## Films that contain phosphorus: calculated electron affinity and minimum direct gap

For this exercise we took 12 films that contain phosphorus and calculated their electron affinity and minimum direct gap with r2SCAN, using GPAW. The results are in the table. We did not relax the structures in this step. They had already been relaxed with PBEsol.

| crystal | crystal structure | film | electron affinity (eV) | minimum direct gap (eV) |
|---|---|---|---|---|
| Al2GaAsP2(11-20) | P3m1 | 7.8 Å | 4.2 | 1.760 |
| AlGaBP3(010) | Imm2 | 7.2 Å | 4.8 | 1.186 |
| AlGaInP3(11-20) | P3m1 | 4.0 Å | 3.7 | 2.384 |
| Al2GaAs2P(11-20) | P3m1 | 4.0 Å | 3.7 | 2.390 |
| Al2GaIn2P5(010) | Cm | 6.0 Å | 4.9 | 1.064 |
| GaInP2(11-20) | P3m1 | 6.0 Å | 4.4 | 1.639 |
| Al3As2P(11-20) | P3m1 | 5.9 Å | 5.1 | 0.665 |
| AlP(11-20) | wurtzite | 9.7 Å | 3.8 | 2.248 |
| GaP(110) | zinc blende | 11.5 Å | 4.2 | 2.055 |
| RbBa2PCl2(11-20) | P-6m2 | 8.9 Å | 1.5 | 1.268 |
| InP(110) | zinc blende | 14.5 Å | 4.0 | 1.425 |
| AlGaSbP(11-20) | P3m1 | 6.1 Å | 4.6 | 0.983 |

Next we compared the electron affinity with the minimum direct gap. Crystals with a larger electron affinity mostly had a smaller minimum direct gap, though not in every case. The trend did not hold for every pair. GaP(110) had the larger electron affinity (4.2 eV against 1.5 eV), yet its minimum direct gap (2.055 eV) was larger than that of RbBa2PCl2(11-20) (1.268 eV). The electron affinity was largest for Al3As2P(11-20) at 5.1 eV and smallest for RbBa2PCl2(11-20) at 1.5 eV.